## Crystals of space group P3m1: bulk modulus, elastic constant C13, Young's modulus and elastic constant C11

This table covers 16 crystals of space group P3m1 and gives bulk modulus, elastic constant C13, Young's modulus and elastic constant C11 for each. The values come from LDA calculations run in CP2K. Some of these crystals exist only on paper. Calculations of this kind do not show which ones can be made.

```
crystal     bulk modulus (GPa)  C13 (GPa)  Young's modulus (GPa)  C11 (GPa)
Al4SbAs3                 68.43         33                   96.6        124
AlGaInP3                 81.84         44                  113.5        148
Ga4TeSe2S                32.46         12                   47.9         99
AlGaInN3                175.99         94                  222.6        308
GaAlN2                  201.77         99                  296.8        376
CdZnS2                   71.83         50                   66.6        101
Ga2TeSe                  29.89         13                   45.2         89
Al4Sb3As                 59.50         29                   83.7        108
Al2AsP                   81.09         40                  112.5        147
In6As5P                  61.16         36                   73.0        104
Al2InSbAs2               60.26         34                   79.6        104
AlGaInAs3                68.01         36                   95.0        123
Zn4TeSe3                 65.80         38                   75.8        107
GaAlSb2                  55.99         25                   81.9        104
GaAlP2                   89.16         41                  129.0        165
Al2InSb3                 52.85         29                   72.7         96
```

The bulk modulus of GaAlN2 is the highest here, at 201.77 GPa. That of Ga2TeSe is the lowest, at 29.89 GPa. Where the bulk modulus is higher, the elastic constant C13 is mostly higher too. Compare Al4SbAs3 with In6As5P. The bulk modulus is 68.43 GPa for Al4SbAs3 and 61.16 GPa for In6As5P. The elastic constant C13 is 33 GPa and 36 GPa. So Al4SbAs3 has the higher bulk modulus and yet the lower elastic constant C13. Going down a group gives AlGaInN3 175.99 GPa, AlGaInP3 81.84 GPa, AlGaInAs3 68.01 GPa. The bulk modulus goes down every time. Split the table. The 3 crystals that contain selenium average 42.72 GPa in bulk modulus, the remaining ones 86.76 GPa.